Calculated ionisation energy and minimum direct gap for single layers

The table below lists the ionisation energy and minimum direct gap of 9 single layers, calculated with PBE+SOC in VASP. All calculations used structures previously relaxed at the PBE level.

```
crystal  ionisation energy (eV)  minimum direct gap (eV)
WMoTe4                     4.58                    0.852
GeS2                       5.68                    1.605
GeSe2                      4.93                    0.823
WMoSe4                     5.05                    1.294
GeTe                       4.19                    0.879
GeO2                       8.41                    3.137
GeSe                       4.51                    1.118
GeSnO2                     5.42                    2.339
GeS                        5.07                    1.882
```

The upper end of the minimum direct gap range was 3.137 eV, for GeO2. The lower end was 0.823 eV, for GeSe2. As a rule, where the minimum direct gap was larger, the ionisation energy was higher too. GeTe and GeSe2 went against this trend. GeTe had the larger minimum direct gap of the two (0.879 eV against 0.823 eV), yet its ionisation energy was lower: 4.19 eV against 4.93 eV. Averaged over the 3 crystals that contain selenium, the minimum direct gap was 1.078 eV. For the rest it was 1.782 eV.